# Results for crystals that contain tin: mean nearest-neighbour distance, density and formation energy

For 14 crystals that contain tin, I calculated the mean nearest-neighbour distance, density and formation energy with vdW-DF-cx in SIESTA 5.4.2, and the results are in the table below. The mean atomic mass in the table is not a calculated result. It follows directly from the formula.

```
crystal       structure  mean nearest-neighbour distance (Å)  density (g/cm³)  mean atomic mass (u)  formation energy (eV/atom)
SnO              P4/nmm                               2.2641              6.2                  67.4                       -1.40
HfCu2SnO4            Cm                               2.1043              7.5                  61.0                       -1.61
NiPdSn8            C222                               2.7376              7.8                 111.5                       -0.18
HfNiSn     half-Heusler                               2.6253             10.6                 118.6                       -0.63
Sn4Te5S3             Pm                               2.8047              5.9                 100.8                       -0.25
Ni5AuSn2           Amm2                               2.5699             11.1                  91.0                       -0.05
W3SnSe4S4          Pmm2                               2.4929              7.4                  92.9                       -0.49
Ni5AgSn2           Amm2                               2.5668              9.8                  79.8                       -0.02
HfSnS4             C2/m                               2.5653              5.3                  70.9                       -1.14
Hf2SiSnO8          Pmm2                               1.8054              3.3                  52.6                       -2.59
Cu2ZnSnS4         I-42m                               2.3187              4.6                  54.9                       -0.59
Mg7Sn             P-6m2                               3.1444              2.6                  36.1                       -0.06
PtSnS4             P2/m                               2.4417              6.1                  73.7                       -0.56
In2Sn      antifluorite                               3.1118              6.2                 116.1                        0.06
```

Crystals with a higher formation energy mostly have a larger mean nearest-neighbour distance as well, though not in every case. Compare Ni5AgSn2 with Sn4Te5S3. The formation energy of Ni5AgSn2 is higher (-0.02 eV/atom against -0.25 eV/atom), and still its mean nearest-neighbour distance of 2.5668 Å is smaller than that of Sn4Te5S3, which is 2.8047 Å.

The same goes for W3SnSe4S4 compared with HfNiSn. Its formation energy is higher, -0.49 eV/atom versus -0.63 eV/atom, but its mean nearest-neighbour distance, at 2.4929 Å, is smaller than the 2.6253 Å of HfNiSn. In terms of formation energy, the range runs from -2.59 eV/atom for Hf2SiSnO8 up to 0.06 eV/atom for In2Sn. The 3 crystals that contain oxygen have a mean formation energy of -1.87 eV/atom, and the others one of -0.36 eV/atom.